# Densities of states near the Fermi level, crystals of space group R3

Densities of states near the Fermi level were calculated for 15 crystals of space group R3 with PBE in VASP and are collected below. Mean atomic mass is not a calculated result. It follows from the formula.

| crystal | mean atomic mass (u) | DOS within 0.2 eV of the Fermi level (states/eV per atom) |
|---|---|---|
| FeNi2TeO6 | 39.68 | 0.27 |
| Be4CdAu3 | 92.42 | 0.21 |
| Ni4Si3Ge | 48.96 | 0.37 |
| Nb2Ag2Se3O3 | 68.65 | 0.52 |
| Ta3W4 | 182.60 | 0.65 |
| Cu2GeSnO6 | 41.44 | 0.60 |
| Mn3CoSi4 | 42.01 | 0.64 |
| CoNi3Sn4 | 88.73 | 0.62 |
| ScTiBi2O6 | 60.68 | 0.24 |
| ZnCuPb2O6 | 63.93 | 0.60 |
| CoNi3Ge4 | 65.69 | 0.59 |
| TaNbMoP3 | 77.12 | 0.42 |
| ScRuBi2O6 | 66.00 | 0.47 |
| Al3Co4Si | 43.10 | 0.77 |
| VCrO3 | 30.19 | 0.72 |

The highest density of states near the Fermi level belongs to Al3Co4Si (0.77 states/eV per atom) and the lowest to Be4CdAu3 (0.21 states/eV per atom). Mean atomic mass versus density of states near the Fermi level: no discernible pattern. 4 crystals contain cobalt. Their mean density of states near the Fermi level is 0.66 states/eV per atom, against 0.46 states/eV per atom for the rest.